### Results for films with (100) faces, surface energy and mean nearest-neighbour distance

The table below lists surface energy and mean nearest-neighbour distance for 9 films with (100) faces, all calculated with PET-MAD-S 1.6 in UPET.

```
crystal          crystal structure    film  surface energy (J/m²)  mean nearest-neighbour distance (Å)
CaMg2Sn2S5(100)             I4/mmm   8.0 Å                    0.4                                 2.57
La2InNi2(100)               P4/mbm   3.8 Å                    1.0                                 2.52
In2CuAsSe2(100)              I-4m2   8.4 Å                    0.5                                 2.50
Cd5SeS4(100)                  Imm2   4.2 Å                    0.4                                 2.47
Pt2SiGe(100)                  Pmma   9.9 Å                    0.6                                 2.45
Co2NiSi6(100)                 Immm   5.7 Å                    1.8                                 2.28
HfTiN(100)                    Cmmm  13.9 Å                    2.2                                 2.12
Ti4CN(100)                    Cmmm   3.5 Å                    2.6                                 2.05
Co2C(100)                     Pnnm   6.4 Å                    2.8                                 1.86
```

There is a tendency for mean nearest-neighbour distance and surface energy to move in opposite directions: where the mean nearest-neighbour distance is larger, the surface energy is usually lower. Against the tendency, La2InNi2(100) and Cd5SeS4(100) stand the other way round in surface energy: La2InNi2(100) has the larger mean nearest-neighbour distance (2.52 Å vs. 2.47 Å), but a surface energy of 1.0 J/m², which is higher than 0.4 J/m².